## Computed mean nearest-neighbour distance and density for crystals that contain silver

We calculated the mean nearest-neighbour distance and density of 19 crystals that contain silver with PBE, running the calculations in GPAW. The table gathers the results. The mean atomic mass is listed for convenience. It is taken from the formula, not from the calculations.

| crystal | mean nearest-neighbour distance (Å) | mean atomic mass (u) | density (g/cm³) |
|---|---|---|---|
| Li4Mg8GaAg3 (Pm-3m) | 2.883 | 38.5 | 3.4 |
| Na2AgAs (Cmcm) | 2.804 | 57.2 | 4.0 |
| Ti2AlAgO6 (P4/mmm) | 2.044 | 32.7 | 4.8 |
| Cu3AgRu2S6 (C2/m) | 2.221 | 57.8 | 4.8 |
| NaYInAg (P4mm) | 3.158 | 83.6 | 5.5 |
| BaAg2SnSe4 (I222) | 2.681 | 98.5 | 5.5 |
| BeAgP (P4/nmm) | 2.349 | 49.3 | 5.6 |
| MgScAg2 (P4/mmm) | 2.938 | 71.3 | 6.1 |
| Al6Co3Ni2Ag (P-3m1) | 2.477 | 47.0 | 6.2 |
| AlAg (NiAs type) | 2.812 | 67.4 | 6.6 |
| Ag2BrF (R-3m) | 2.642 | 78.7 | 6.7 |
| AgO (P4_2/mmc) | 2.155 | 61.9 | 6.8 |
| Al4CoAgRu2 (R-3m) | 2.515 | 59.6 | 7.2 |
| Ag2Te (F-43m) | 2.873 | 114.4 | 7.8 |
| Ag2Ru (antifluorite) | 2.695 | 105.6 | 8.7 |
| NiCu3Ag2Sn2 (Pm) | 2.659 | 87.8 | 9.2 |
| CuAgAu2Sn2 (Immm) | 2.780 | 133.8 | 11.2 |
| NiCuAg2Au4Sn4 (C2/m) | 2.753 | 133.4 | 11.2 |
| Ag2AuSn (Pmm2) | 2.976 | 132.9 | 11.3 |

A crystal with a higher density will, more often than not, also have a higher mean atomic mass. Al4CoAgRu2 and BaAg2SnSe4 run against this tendency. Al4CoAgRu2 has the higher density of the two (7.2 g/cm³ and 5.5 g/cm³), while its mean atomic mass is lower (59.6 u and 98.5 u). It may seem odd that BaAg2SnSe4 is less dense than Al4CoAgRu2 even though its atoms are heavier. The reason is that they take up more room, with a volume per atom of 29.521 Å³ against 13.671 Å³. Scanning the density column, you will find the largest value for Ag2AuSn, at 11.3 g/cm³, and the smallest for Li4Mg8GaAg3, at 3.4 g/cm³.

These calculations do not settle whether all of the crystals can be made. Some of them have so far only been studied on paper.